The density and mean nearest-neighbour distance given here for 13 crystals that contain nickel are computed values. They come from PBEsol calculations carried out with the unnamed code. The column for mean atomic mass needs no calculation. The formula of each crystal determines it.

| crystal | density (g/cm³) | mean atomic mass (u) | mean nearest-neighbour distance (Å) |
|---|---|---|---|
| CaNiO2 (Cmcm) | 4.447 | 33 | 1.9866 |
| Co3NiSi8 (Cmmm) | 5.070 | 38 | 2.2934 |
| Co3NiRuSi10 (Cm) | 5.254 | 41 | 2.3033 |
| NiS (rock salt) | 5.989 | 45 | 2.3258 |
| Ti6Ni16Ge7 (Fm-3m) | 8.081 | 60 | 2.3756 |
| Co3Ni5 (P2/m) | 9.395 | 59 | 2.4304 |
| Al3NiCuRu (Cmcm) | 6.541 | 51 | 2.4633 |
| MnFe2Ni12Pd (R-3m) | 9.310 | 61 | 2.4661 |
| GaNi3 (Cu3Au type) | 9.285 | 61 | 2.4955 |
| Ca2Zn5Ni5 (P-3m1) | 6.614 | 58 | 2.5228 |
| NiGe (CsCl type) | 8.680 | 66 | 2.5364 |
| NiCu4Ag2Pt (P4/mmm) | 11.569 | 90 | 2.5523 |
| Cd3Ni3Te4 (Pm) | 7.687 | 102 | 2.5753 |

Crystals with a higher mean atomic mass tend to have a larger mean nearest-neighbour distance. The trend is not strict. Compare Ti6Ni16Ge7 with Al3NiCuRu. The mean atomic mass is 60 u for Ti6Ni16Ge7 and 51 u for Al3NiCuRu. The mean nearest-neighbour distance, however, is 2.3756 Å for Ti6Ni16Ge7 and 2.4633 Å for Al3NiCuRu, so that of Ti6Ni16Ge7 is smaller. MnFe2Ni12Pd and Ca2Zn5Ni5 form another exception. The mean atomic mass of MnFe2Ni12Pd (61 u) is higher than that of Ca2Zn5Ni5 (58 u). The mean nearest-neighbour distance of MnFe2Ni12Pd (2.4661 Å) is, however, smaller than that of Ca2Zn5Ni5 (2.5228 Å). The mean nearest-neighbour distance of Cd3Ni3Te4 is the largest in this set, at 2.5753 Å. At the other end, CaNiO2 has a mean nearest-neighbour distance of 1.9866 Å. These calculations say nothing about whether all the crystals can be made. A few of them exist only on paper.